Table of Poisson's ratio, Debye temperature and minimum optical phonon frequency for crystals of space group P3m1 that contain nitrogen

This entry collects 9 crystals of space group P3m1 that contain nitrogen. For each one I list the Poisson's ratio, Debye temperature and minimum optical phonon frequency, calculated in UPET at the PET-OMAD-S level.

| crystal | Poisson's ratio | elastic Debye temperature (K) | min. optical phonon at Γ (cm⁻¹) |
|---|---|---|---|
| AlMoN2 | 0.414 | 417.2 | 178.16 |
| TaNbN | 0.339 | 383.5 | 102.46 |
| AlWN2 | 0.335 | 483.8 | 280.44 |
| Sc2AlGaN4 | 0.332 | 556.8 | 103.22 |
| AlGaIn4N6 | 0.320 | 423.5 | 49.07 |
| Al2InN3 | 0.290 | 600.2 | 106.39 |
| Al3GaPN3 | 0.288 | 632.9 | 109.87 |
| AlGa2N3 | 0.264 | 663.7 | 118.60 |
| Zr2HfC2N | 0.219 | 599.7 | 119.13 |

I checked whether the minimum optical phonon frequency tracks the Debye temperature, and in this set it does not in any clear way.